**The ionisation energy and electron affinity of films that contain tellurium**

For 9 films that contain tellurium, the ionisation energy and electron affinity were calculated with MS2 using GPAW 26.7.0, and the results are collected in the table below. The crystal structures used in these calculations had previously been relaxed with PBEsol.

```json
[
  {"crystal": "CdHgTeSe(11-20)", "crystal structure": "R3m", "film": "6.7 Å", "ionisation energy (eV)": 5.35, "electron affinity (eV)": 4.226},
  {"crystal": "TlBiTe2(11-20)", "crystal structure": "R-3m", "film": "9.0 Å", "ionisation energy (eV)": 4.52, "electron affinity (eV)": 3.887},
  {"crystal": "ZnCdTe2(110)", "crystal structure": "I-42d", "film": "11.1 Å", "ionisation energy (eV)": 5.32, "electron affinity (eV)": 3.583},
  {"crystal": "Ge3SnTe4(010)", "crystal structure": "Cm", "film": "4.2 Å", "ionisation energy (eV)": 4.41, "electron affinity (eV)": 4.032},
  {"crystal": "Cd2TeSe(11-20)", "crystal structure": "R3m", "film": "11.1 Å", "ionisation energy (eV)": 5.53, "electron affinity (eV)": 4.079},
  {"crystal": "KNaLi2Te2(110)", "crystal structure": "Pmma", "film": "9.3 Å", "ionisation energy (eV)": 4.41, "electron affinity (eV)": 1.880},
  {"crystal": "LaCuTeO(100)", "crystal structure": "P4/nmm", "film": "8.3 Å", "ionisation energy (eV)": 3.11, "electron affinity (eV)": 1.908},
  {"crystal": "GeTe(100)", "crystal structure": "–", "film": "12 Å, Ge at the surface", "ionisation energy (eV)": 4.25, "electron affinity (eV)": 3.808},
  {"crystal": "CdTe(10-10)", "crystal structure": "wurtzite", "film": "11.9 Å", "ionisation energy (eV)": 5.38, "electron affinity (eV)": 3.901}
]
```

As a general tendency, rather than a rule, the crystals with a larger electron affinity are also those with a higher ionisation energy. The tendency does not hold for Ge3SnTe4(010) and ZnCdTe2(110). The electron affinity is 4.032 eV for Ge3SnTe4(010) and 3.583 eV for ZnCdTe2(110), but the ionisation energy of Ge3SnTe4(010), 4.41 eV, is lower than the 5.32 eV of ZnCdTe2(110). Of the crystals in the table, CdHgTeSe(11-20) has the largest electron affinity (4.226 eV) and KNaLi2Te2(110) the smallest (1.880 eV).